Using r2SCAN in the unnamed plane-wave code, we calculate the minimum direct gap and electron affinity for each of 9 films that contain oxygen. The table shows the values.

```json
[
  {"crystal": "NaHO(010)", "crystal structure": "P2_1/m", "film": "10.1 Å", "minimum direct gap (eV)": 3.388, "electron affinity (eV)": 1.1},
  {"crystal": "CuScO2(11-20)", "crystal structure": "–", "film": "10 Å, Sc at the surface", "minimum direct gap (eV)": 2.600, "electron affinity (eV)": 1.7},
  {"crystal": "KBrO3(11-20)", "crystal structure": "R3m", "film": "5.9 Å", "minimum direct gap (eV)": 5.113, "electron affinity (eV)": 1.8},
  {"crystal": "MgGeO3(10-11)", "crystal structure": "R-3", "film": "12.3 Å", "minimum direct gap (eV)": 3.194, "electron affinity (eV)": 3.0},
  {"crystal": "Mg2As2O7(110)", "crystal structure": "C2/m", "film": "15.5 Å", "minimum direct gap (eV)": 4.341, "electron affinity (eV)": 3.7},
  {"crystal": "TiO2(001)", "crystal structure": "I4_1/amd", "film": "4.9 Å", "minimum direct gap (eV)": 2.515, "electron affinity (eV)": 4.2},
  {"crystal": "GeO2(101)", "crystal structure": "rutile", "film": "4.8 Å", "minimum direct gap (eV)": 4.190, "electron affinity (eV)": 4.4},
  {"crystal": "SiO2(0001)", "crystal structure": "P3_221", "film": "7.3 Å", "minimum direct gap (eV)": 4.406, "electron affinity (eV)": 4.4},
  {"crystal": "Zn3CdO4(100)", "crystal structure": "–", "film": "11 Å, Cd at the surface", "minimum direct gap (eV)": 0.996, "electron affinity (eV)": 4.5}
]
```

The electron affinity does not follow the minimum direct gap in any clear way in this set.